Here 15 point defects in crystals that contain arsenic are set side by side by their defect formation energy and density of states near the Fermi level. Every value was computed with r2SCAN using the unnamed plane-wave code.

\begin{tabular}{lrrrr}
\hline
crystal & crystal structure & defect & defect formation energy (eV) & DOS within 0.4 eV of the Fermi level (states/eV per atom) \\
\hline
Ga5AsP2N2 & R3m & H interstitial, cell of 41 atoms & 0.10 & 0.071 \\
In5As4N & R3m & As vacancy (site 4 of 4), cell of 29 atoms & 2.38 & 0.108 \\
CuAsS & Pnma & Ar interstitial, cell of 25 atoms & 3.56 & 0.113 \\
AlGaAsN & P3m1 & N vacancy, cell of 35 atoms & 1.81 & 0.188 \\
Al3GaIn2As6 & C2/m & Al vacancy (site 2 of 2), cell of 35 atoms & 0.93 & 0.211 \\
SrCu4As2 & R-3m & Sr vacancy, cell of 27 atoms & 2.93 & 0.218 \\
TaSiAs & P4/nmm & Si-on-Ta antisite, cell of 24 atoms & 4.74 & 0.289 \\
Cu3AsS4 & P-43m & K interstitial, cell of 33 atoms & 1.14 & 0.337 \\
Y8SbAs3Te4 & R-3m & H interstitial, cell of 33 atoms & 0.05 & 0.344 \\
Al3InSbAs2P & Amm2 & Sb-on-P antisite, cell of 32 atoms & 1.14 & 0.345 \\
Nb2AsP & Imm2 & Nb vacancy (next to 2 As and 4 P), cell of 35 atoms & 4.25 & 0.420 \\
ZrPdAs & P-62m & Pd-on-Zr antisite, cell of 27 atoms & 1.17 & 0.458 \\
LaRu2As2 & I4/mmm & La-on-Ru antisite, cell of 25 atoms & 1.98 & 0.470 \\
InBiSbAs & R3m & As-on-Bi antisite, cell of 28 atoms & -0.21 & 0.476 \\
In7Sb2As5 & Immm & In vacancy (site 3 of 4), cell of 27 atoms & 1.73 & 0.558 \\
\hline
\end{tabular}

In this set of crystals, the density of states near the Fermi level does not appear to depend in any clear way on the defect formation energy. The highest defect formation energy in the table belongs to the Si-on-Ta antisite in TaSiAs, at 4.74 eV, while the As-on-Bi antisite in InBiSbAs sits at the other end with -0.21 eV.